## Calculated gap between filled and empty levels and defect formation energy of oxygen vacancies

The gap between filled and empty levels and defect formation energy of 9 oxygen vacancies in this table come from r2SCAN+D3(BJ) calculations in VASP 6.6.1.

| crystal | crystal structure | defect | gap between filled and empty levels (eV) | defect formation energy (eV) |
|---|---|---|---|---|
| HgO | Pnma | O vacancy, cell of 31 atoms | 1.76 | 0.5 |
| Hg2SO4 | P2/c | O vacancy (site 1 of 2), cell of 27 atoms | 2.50 | 2.6 |
| As3H5O10 | P-1 | O vacancy (site 2 of 5), cell of 35 atoms | 4.32 | 2.9 |
| Cu2SO4 | Fddd | O vacancy, cell of 27 atoms | 1.41 | 2.9 |
| BiC2O3 | C2/m | O vacancy (5-fold site), cell of 35 atoms | 1.57 | 3.9 |
| SnPbO3 | Cmcm | O vacancy (site 2 of 2), cell of 29 atoms | 1.52 | 4.3 |
| MgSn3O4 | I4mm | O vacancy, cell of 31 atoms | 0.70 | 4.8 |
| MgSnO2 | Pm | O vacancy (site 4 of 6), cell of 23 atoms | 0.98 | 6.6 |
| ZrO2 | CdI2 type | O vacancy, cell of 26 atoms | 0.70 | 7.2 |

3 crystals here contain tin. Their gap between filled and empty levels averages 1.07 eV, against 2.04 eV for the others. The gap between filled and empty levels and the defect formation energy tend to move in opposite directions: a larger gap between filled and empty levels mostly comes with a lower defect formation energy. The O vacancy in As3H5O10 does not fit this trend. Its gap between filled and empty levels is larger than that of the O vacancy in HgO (4.32 eV against 1.76 eV), yet its defect formation energy is higher (2.9 eV against 0.5 eV). All defects are neutral, and their energies are for atoms exchanged with the pure elements.